Calculated mean nearest-neighbour distance, maximum zone-centre phonon frequency without LO shift, elastic constant C13 and shear modulus of crystals of space group P4mm

The table below lists the mean nearest-neighbour distance, maximum zone-centre phonon frequency without LO shift, elastic constant C13 and shear modulus of 9 crystals of space group P4mm, calculated with MACE-MPA-0 in MACE.

| crystal | mean nearest-neighbour distance (Å) | max. phonon at Γ, no LO shift (cm⁻¹) | C13 (GPa) | shear modulus (GPa) |
|---|---|---|---|---|
| CeB5C | 1.7953 | 1363 | 85 | 104 |
| Zr2TiVN4 | 2.0940 | 604 | 138 | 108 |
| Al3NiPtIr | 2.5632 | 366 | 196 | 57 |
| Al5Co2PtRu2 | 2.5399 | 357 | 136 | 100 |
| Ti7Al4Ru3 | 2.7131 | 319 | 116 | 54 |
| Sr2SnBiP2 | 2.7011 | 318 | 19 | 10 |
| AlNi2Sb | 2.4556 | 281 | 68 | 13 |
| AlCu2Ag | 2.5816 | 258 | 102 | 24 |
| FeNi3Pd2 | 2.5673 | 243 | 158 | 75 |

- A larger mean nearest-neighbour distance mostly goes together with a lower shear modulus in this table.
- The tendency does not hold for FeNi3Pd2 and AlNi2Sb: with 2.5673 Å the mean nearest-neighbour distance of FeNi3Pd2 is larger than the 2.4556 Å of AlNi2Sb, while the shear modulus of FeNi3Pd2, 75 GPa, is higher than that of AlNi2Sb, 13 GPa.
- With a mean nearest-neighbour distance of 2.5816 Å, AlCu2Ag is close to FeNi3Pd2 (2.5673 Å). Their shear moduli, however, are clearly different: 24 GPa for AlCu2Ag and 75 GPa for FeNi3Pd2.
- The highest shear modulus in the table belongs to Zr2TiVN4 (108 GPa), the lowest to Sr2SnBiP2 (10 GPa).

These results do not demonstrate that all of the crystals can be made, and some exist only as hypothetical structures.